The mean nearest-neighbour distance and work function of films that contain copper from calculations

For 14 films that contain copper, we compute the mean nearest-neighbour distance and work function with PBEsol, using GPAW, and collect the results in the table below.

```
crystal            crystal structure                     film  mean nearest-neighbour distance (Å)  work function (eV)
Cu3Sn(100)                      Pmmn                    6.4 Å                                2.610               4.693
Ni2Cu5(100)                     C2/m                    8.2 Å                                2.444               4.687
Al5Ga2Cu7(110)                     –  14 Å, Ga at the surface                                2.553               4.563
Al2Cu(101)                    I4/mcm                    3.7 Å                                2.469               4.515
AlInCu3(001)                       –  10 Å, In at the surface                                2.488               4.126
CoNiCu(100)                     Imm2                    3.7 Å                                2.333               4.510
HfCu(110)                  CsCl type                   11.3 Å                                2.697               4.059
Ni2Cu3(001)                     C2/m                   10.6 Å                                2.416               4.824
Cu2Pt(100)                    I4/mmm                    5.5 Å                                2.503               5.280
AlIn2Cu3SeO5(100)                  –  14 Å, Se at the surface                                1.942               4.693
Cu3Au2(001)                     C2/m                    5.6 Å                                2.503               4.733
Cu2AsCl(11-20)                  P3m1                    8.3 Å                                2.256               5.419
NiCu3(110)                      Pmmm                    8.2 Å                                2.465               5.031
AlNiCu(11-20)                   P3m1                    4.0 Å                                2.405               4.452
```

The work function ranges from 4.059 eV for HfCu(110) up to 5.419 eV for Cu2AsCl(11-20). For this set of crystals, knowing the work function tells us little about the mean nearest-neighbour distance. The work function is almost the same for Ni2Cu5(100) (4.687 eV) and AlIn2Cu3SeO5(100) (4.693 eV). Their mean nearest-neighbour distances, 2.444 Å and 1.942 Å, are clearly different. The 5 crystals that contain aluminium have a mean work function of 4.470 eV, while the others average 4.804 eV.